This table holds the calculated density and band gap of 17 crystals of space group Pmmm that contain oxygen. The calculations were done in GPAW at the PBEsol level. The mean atomic mass in the table is not a calculated result. It follows directly from the formula.

```
crystal	mean atomic mass (u)	density (g/cm³)	band gap (eV)
SrCaTiSnO6	39	5.23	2.923
BaSrHfTiO6	55	6.88	2.366
BaSrCeSnO6	58	6.27	2.338
ZrHfTi2O8	41	5.95	2.130
BaMgZrHfO6	53	6.27	2.018
KNaTaNbO6	43	5.75	1.825
HfSi2GeO8	36	6.25	1.581
HfTi2SiO8	36	5.71	1.339
TiSn3O8	44	7.04	0.928
HfTi2NbO8	41	6.09	0.000
InSnBrO3	60	6.36	0.000
Ba2ScCu3O7	48	6.29	0.000
NbVCr2O8	31	5.15	0.000
Ba2LaCu3O7	55	6.71	0.000
TaRuO4	58	8.63	0.000
Nb2WMoO8	49	7.30	0.000
W2SiGeO8	50	8.18	0.000
```

Looking at the density column, the values range from 5.15 g/cm³ for NbVCr2O8 up to 8.63 g/cm³ for TaRuO4. Crystals with a higher mean atomic mass mostly have a higher density as well.

BaSrCeSnO6 and TiSn3O8 go against this tendency. With a mean atomic mass of 58 u, BaSrCeSnO6 is above TiSn3O8 (44 u), while the density of BaSrCeSnO6, 6.27 g/cm³, is lower than that of TiSn3O8, 7.04 g/cm³. The density of BaSrCeSnO6 is lower than that of TiSn3O8, despite its heavier atoms. Its atoms take up more room (15.4 Å³ against 10.5 Å³ per atom), and since density is mean atomic mass divided by volume per atom, this is what decides it.